### Calculated density and lattice parameter a for crystals of the NiAs type that contain bismuth

For each of 10 crystals of the NiAs type that contain bismuth, the table gives the density and lattice parameter a as calculated with PET-MAD-S 1.6 in UPET.

```
crystal  density (g/cm³)  a (Å)
RhBi                12.2   4.15
PdBi                11.6   4.29
CuBi                10.7   4.35
AgBi                10.3   4.58
BiAs                 8.6   4.14
InBi                 8.6   4.48
LiBi                 7.8   4.48
LaBi                 7.7   4.57
MgBi                 7.0   4.50
NaBi                 6.3   4.99
```

The lattice parameter a and the density tend to move in opposite directions in this set. The tendency does not hold for AgBi and LiBi. With 4.58 Å against 4.48 Å, AgBi has the larger lattice parameter a, but its density, 10.3 g/cm³, is higher than that of LiBi, 7.8 g/cm³. The largest lattice parameter a in the table belongs to NaBi (4.99 Å), the smallest to BiAs (4.14 Å). For AgBi the density is 10.3 g/cm³ and for LaBi it is 7.7 g/cm³, a clear difference, even though their lattice parameter a values, 4.58 Å and 4.57 Å, are nearly the same.